# Computed lattice parameter a and density of crystals of space group Pmn2_1 that contain nitrogen

This table lists the lattice parameter a and density of 9 crystals of space group Pmn2_1 that contain nitrogen. All values were calculated with LDA in CP2K 2026.2.

```
crystal   a (Å)  density (g/cm³)
InBN2    2.9486            6.595
ZrTiN    3.1192            6.246
InAlN2   3.2703            5.646
In2NCl   3.2713            5.585
Ga2PN    3.4647            5.091
GaAlN2   3.1229            4.844
ScBN2    2.8782            4.135
AlBN2    2.7943            3.507
Al2PN    3.3960            2.882
```

Of all crystals here, Ga2PN has the largest lattice parameter a: 3.4647 Å. AlBN2 has the smallest lattice parameter a: 2.7943 Å. There is no clear link between the lattice parameter a and the density here.